**Point defects in crystals that contain aluminium: density of states near the Fermi level and maximum shift of a host atom**

For 8 point defects in crystals that contain aluminium, we calculated the density of states near the Fermi level and maximum shift of a host atom with PBE in VASP 6.6.1, and the results are listed in the table.

```
crystal    crystal structure                                                defect  DOS within 0.4 eV of the Fermi level (states/eV per atom)  max. shift of a host atom (Å)
AlInBAs3                P3m1                      O interstitial, cell of 25 atoms                                                       0.07                           0.51
AlGaSe3                  R-3                     Al interstitial, cell of 31 atoms                                                       0.20                           0.61
Al12CoRu                Amm2  Al vacancy (next to 9 Al and 2 Ru), cell of 27 atoms                                                       0.32                           0.21
Al5Ga2                  R-3m                      N interstitial, cell of 29 atoms                                                       0.37                           0.15
Al2Cd                 I4/mmm                          Cd vacancy, cell of 26 atoms                                                       0.44                           0.29
AlNiCu                  P3m1                          Cu vacancy, cell of 26 atoms                                                       0.61                           0.02
AlPt3                 I4/mcm                   Pt-on-Al antisite, cell of 32 atoms                                                       0.75                           0.18
TaNb2AlW4             P4/mmm                    W-on-Al antisite, cell of 32 atoms                                                       0.82                           0.06
```

As a rule, the crystals with a larger maximum shift of a host atom have a lower density of states near the Fermi level, though the rule is not strict. A counterexample is the Al interstitial in AlGaSe3, which has a larger maximum shift of a host atom than the O interstitial in AlInBAs3 (0.61 Å against 0.51 Å) and still a density of states near the Fermi level that is higher (0.20 states/eV per atom against 0.07 states/eV per atom). If we sort the table by density of states near the Fermi level, the W-on-Al antisite in TaNb2AlW4 comes out on top with 0.82 states/eV per atom and the O interstitial in AlInBAs3 at the bottom with 0.07 states/eV per atom.